For this report, 14 crystals that contain lithium were studied. Their Fermi velocity and density of states near the Fermi level, as calculated with r2SCAN in VASP, are shown in the table. The crystal structures used here had been relaxed beforehand with a different method, PBE. The mean atomic mass is included for comparison. It is found from the formula rather than from the calculations.

```json
[
  {"crystal": "LiCoO2", "structure": "P4/mmm", "mean Fermi velocity (×10⁵ m/s)": 3.94, "mean atomic mass (u)": 24.5, "DOS within 0.2 eV of the Fermi level (states/eV per atom)": 0.374},
  {"crystal": "LiGa2Ru", "structure": "Heusler", "mean Fermi velocity (×10⁵ m/s)": 7.25, "mean atomic mass (u)": 61.9, "DOS within 0.2 eV of the Fermi level (states/eV per atom)": 0.407},
  {"crystal": "Li2Zn", "structure": "I4/mmm", "mean Fermi velocity (×10⁵ m/s)": 8.40, "mean atomic mass (u)": 26.4, "DOS within 0.2 eV of the Fermi level (states/eV per atom)": 0.364},
  {"crystal": "LiPd2Sb", "structure": "Heusler", "mean Fermi velocity (×10⁵ m/s)": 8.40, "mean atomic mass (u)": 85.4, "DOS within 0.2 eV of the Fermi level (states/eV per atom)": 0.392},
  {"crystal": "LiInAg2", "structure": "Heusler", "mean Fermi velocity (×10⁵ m/s)": 12.79, "mean atomic mass (u)": 84.4, "DOS within 0.2 eV of the Fermi level (states/eV per atom)": 0.275},
  {"crystal": "LiLaAg", "structure": "P-6m2", "mean Fermi velocity (×10⁵ m/s)": 3.56, "mean atomic mass (u)": 84.6, "DOS within 0.2 eV of the Fermi level (states/eV per atom)": 0.850},
  {"crystal": "LiZnCu2", "structure": "P4/mmm", "mean Fermi velocity (×10⁵ m/s)": 10.81, "mean atomic mass (u)": 49.9, "DOS within 0.2 eV of the Fermi level (states/eV per atom)": 0.278},
  {"crystal": "LiFeNiPt", "structure": "Pmmm", "mean Fermi velocity (×10⁵ m/s)": 4.46, "mean atomic mass (u)": 79.1, "DOS within 0.2 eV of the Fermi level (states/eV per atom)": 0.556},
  {"crystal": "Li3Hg", "structure": "Fm-3m", "mean Fermi velocity (×10⁵ m/s)": 8.34, "mean atomic mass (u)": 55.4, "DOS within 0.2 eV of the Fermi level (states/eV per atom)": 0.396},
  {"crystal": "LiPd2Sn", "structure": "Heusler", "mean Fermi velocity (×10⁵ m/s)": 9.05, "mean atomic mass (u)": 84.6, "DOS within 0.2 eV of the Fermi level (states/eV per atom)": 0.387},
  {"crystal": "Li3Au", "structure": "Fm-3m", "mean Fermi velocity (×10⁵ m/s)": 7.83, "mean atomic mass (u)": 54.4, "DOS within 0.2 eV of the Fermi level (states/eV per atom)": 0.298},
  {"crystal": "LiZn", "structure": "Fd-3m", "mean Fermi velocity (×10⁵ m/s)": 10.46, "mean atomic mass (u)": 36.2, "DOS within 0.2 eV of the Fermi level (states/eV per atom)": 0.300},
  {"crystal": "LiIn2Ru", "structure": "Heusler", "mean Fermi velocity (×10⁵ m/s)": 6.63, "mean atomic mass (u)": 84.4, "DOS within 0.2 eV of the Fermi level (states/eV per atom)": 0.487},
  {"crystal": "LiAg", "structure": "CsCl type", "mean Fermi velocity (×10⁵ m/s)": 9.39, "mean atomic mass (u)": 57.4, "DOS within 0.2 eV of the Fermi level (states/eV per atom)": 0.275}
]
```

In most cases, a crystal with a higher density of states near the Fermi level has a lower Fermi velocity. An exception is LiPd2Sn: its density of states near the Fermi level is higher than that of Li3Au (0.387 states/eV per atom against 0.298 states/eV per atom), yet its Fermi velocity is higher (9.05 ×10⁵ m/s against 7.83 ×10⁵ m/s).